Computed values for crystals that contain arsenic: Poisson's ratio, elastic constant C33 and elastic constant C44

Calculated with rVV10 in the unnamed code, the Poisson's ratio, elastic constant C33 and elastic constant C44 of 13 crystals that contain arsenic are set out below.

| crystal | structure | Poisson's ratio | C33 (GPa) | C44 (GPa) |
|---|---|---|---|---|
| GaAsP2Se6 | R3 | 0.369 | 27.58 | 8.53 |
| B3AsN2 | P6_3/mmc | 0.344 | 31.96 | 3.37 |
| GaAsP2Te6 | R3 | 0.308 | 28.38 | 14.24 |
| CdAsSe3 | R-3 | 0.300 | 34.42 | 9.09 |
| AsTeI | P3m1 | 0.264 | 35.74 | 13.64 |
| Bi5AsTe3Se3 | P3m1 | 0.264 | 46.96 | 26.64 |
| MgAsSe3 | R-3 | 0.263 | 33.63 | 8.86 |
| PbAs2Te2S2 | R-3m | 0.257 | 47.06 | 22.02 |
| B6AsN5 | R32 | 0.252 | 31.57 | 1.13 |
| PbAs2Te2Se2 | R-3m | 0.252 | 47.23 | 26.85 |
| As2Te2Se | R-3m | 0.248 | 41.10 | 19.52 |
| ZnAl2SiAs4 | I-42m | 0.244 | 100.73 | 52.11 |
| ZnGa2SiAs4 | I-42m | 0.234 | 97.05 | 51.47 |

The elastic constant C33 ranges from 27.58 GPa for GaAsP2Se6 to 100.73 GPa for ZnAl2SiAs4. There is a general tendency for a higher elastic constant C33 to be accompanied by a higher elastic constant C44. MgAsSe3 is an exception: its elastic constant C33 is higher than that of GaAsP2Te6 (33.63 GPa against 28.38 GPa), yet its elastic constant C44 is lower (8.86 GPa against 14.24 GPa).